# Calculated density of states near the Fermi level and work function of films that contain silicon

Below are 13 films that contain silicon with their density of states near the Fermi level and work function. The values come from PBEsol calculations in CP2K 2026.2. All structures were first relaxed using r2SCAN.

| crystal | crystal structure | film | DOS within 0.2 eV of the Fermi level (states/eV per atom) | work function (eV) |
|---|---|---|---|---|
| SrPt2Si(11-20) | P6_222 | 7.2 Å | 0.503 | 3.837 |
| NiPdSiGe(010) | Pmc2_1 | 11.8 Å | 0.478 | 4.294 |
| NiRuSiGe(100) | P2_1 | 13.9 Å | 0.462 | 4.367 |
| Mo2Si3Ge(010) | Amm2 | 4.6 Å | 0.643 | 4.393 |
| TaSi2(11-20) | P6_222 | 8.7 Å | 0.317 | 4.437 |
| Hf2Ni3Si4(110) | Cmce | 7.2 Å | 0.484 | 4.598 |
| MoSiC2(11-20) | R3m | 6.2 Å | 0.300 | 4.644 |
| Ti2NiIrSi2(100) | Pmn2_1 | 3.7 Å | 1.008 | 4.650 |
| CoNiSi4(100) | Pmmn | 3.8 Å | 0.442 | 4.703 |
| NiSi(001) | Pmmn | 9.4 Å | 0.439 | 4.706 |
| HfCoNiSi2(100) | P4/nmm | 5.5 Å | 0.934 | 4.716 |
| Pd5PtSi3(010) | Amm2 | 16.7 Å | 0.225 | 4.747 |
| CoPtSi2(001) | P2_1 | 9.4 Å | 0.584 | 5.158 |

The work function does not follow the density of states near the Fermi level in any evident way in these data.